This table gives the density, volume per atom and formation energy of 15 crystals that contain gallium. The figures were calculated, using PBEsol within VASP. The column of mean atomic masses needs no calculation, since it comes straight from the formula.

\begin{tabular}{lrrrr}
\hline
crystal & density (g/cm³) & mean atomic mass (u) & volume per atom (Å³) & formation energy (eV/atom) \\
\hline
YGaIn2Te6 (P-6m2) & 5.61 & 115.39 & 34.1 & -0.28 \\
MgGa2Te4 (I-4) & 5.09 & 96.31 & 31.4 & -0.43 \\
Ga2In3Sb4As (Imm2) & 5.63 & 104.59 & 30.9 & -0.09 \\
GaTlSb2 (P4/mmm) & 8.34 & 129.41 & 25.8 & 0.10 \\
Ga3Sb2P (I-4m2) & 5.24 & 80.61 & 25.5 & -0.15 \\
Ga2InAs3 (P6\_3mc) & 5.40 & 79.84 & 24.5 & -0.24 \\
Ga5SbAs4 (Imm2) & 5.38 & 77.01 & 23.8 & -0.26 \\
GaInP2 (Cm) & 4.53 & 61.62 & 22.6 & -0.29 \\
La2GaPd2As (Imm2) & 7.87 & 105.88 & 22.3 & -1.02 \\
Lu6AlGaC2 (P4/mmm) & 9.51 & 117.05 & 20.4 & -0.54 \\
GaB3Sb2As2 (P3m1) & 5.73 & 61.94 & 17.9 & 0.21 \\
Ba2Ga2HgO6 (R-3m) & 6.32 & 64.61 & 17.0 & -1.77 \\
Li3MgGa4 (P-4m2) & 4.18 & 40.50 & 16.1 & -0.22 \\
GaGeN2 (P6\_3/mmc) & 6.00 & 42.59 & 11.8 & 0.25 \\
Sc4GaN5 (R-3m) & 4.90 & 31.96 & 10.8 & -1.69 \\
\hline
\end{tabular}

The formation energy ranges from −1.77 eV/atom for Ba2Ga2HgO6 up to 0.25 eV/atom for GaGeN2. The volume per atom and the formation energy show no obvious connection across these crystals. Of the crystals in the table, 5 contain antimony. Their formation energy averages −0.04 eV/atom, against −0.62 eV/atom for the others.